# Calculation results for films that contain gallium, ionisation energy and minimum direct gap

This table holds calculated ionisation energy and minimum direct gap for 15 films that contain gallium. The method was PBEsol, run in GPAW 26.7.0. The geometries were not relaxed in these runs. They had been relaxed with PBE before.

| crystal | crystal structure | film | ionisation energy (eV) | minimum direct gap (eV) |
|---|---|---|---|---|
| GaAuAsP(11-20) | R3m | 5.8 Å | 5.08 | 0.36 |
| GaIn2Sb2As(010) | Cm | 6.7 Å | 4.70 | 0.75 |
| GaAl3N4(11-20) | P3m1 | 6.3 Å | 5.89 | 2.45 |
| GaAs(10-10) | wurtzite | 7.0 Å | 5.04 | 1.13 |
| AlGa4P5(100) | I-4 | 17.4 Å | 4.68 | 1.30 |
| Ga3Sb2P(010) | Imm2 | 12.7 Å | 4.57 | 0.32 |
| GaAuTe2(11-20) | R3m | 6.8 Å | 4.88 | 0.35 |
| GaN(110) | zinc blende | 8.0 Å | 5.81 | 1.57 |
| AlGaCu2O4(11-20) | P-3m1 | 5.9 Å | 4.91 | 0.96 |
| Al2Ga2AsN3(010) | Cm | 8.4 Å | 4.89 | 0.89 |
| AlGaO3(100) | C2/m | 17.7 Å | 6.90 | 2.95 |
| GaP(11-20) | wurtzite | 5.8 Å | 5.71 | 1.46 |
| GaAlP2(100) | P-4m2 | 17.5 Å | 5.51 | 1.50 |
| Al5Ga3B2N10(11-20) | – | 8 Å, B at the surface | 5.37 | 2.11 |
| GaIn2As3(100) | Imm2 | 8.5 Å | 4.88 | 0.93 |

For AlGaO3(100), the minimum direct gap is 2.95 eV. No other crystal here reaches that. At the other end stands Ga3Sb2P(010), with 0.32 eV. Where the minimum direct gap is larger, the ionisation energy is mostly higher too. AlGa4P5(100) is an exception. Its minimum direct gap is larger than that of GaAuAsP(11-20), 1.30 eV against 0.36 eV. Yet its ionisation energy is lower, 4.68 eV against 5.08 eV. The mean minimum direct gap is 1.74 eV for the 7 crystals that contain aluminium. It is 0.86 eV for the remaining ones.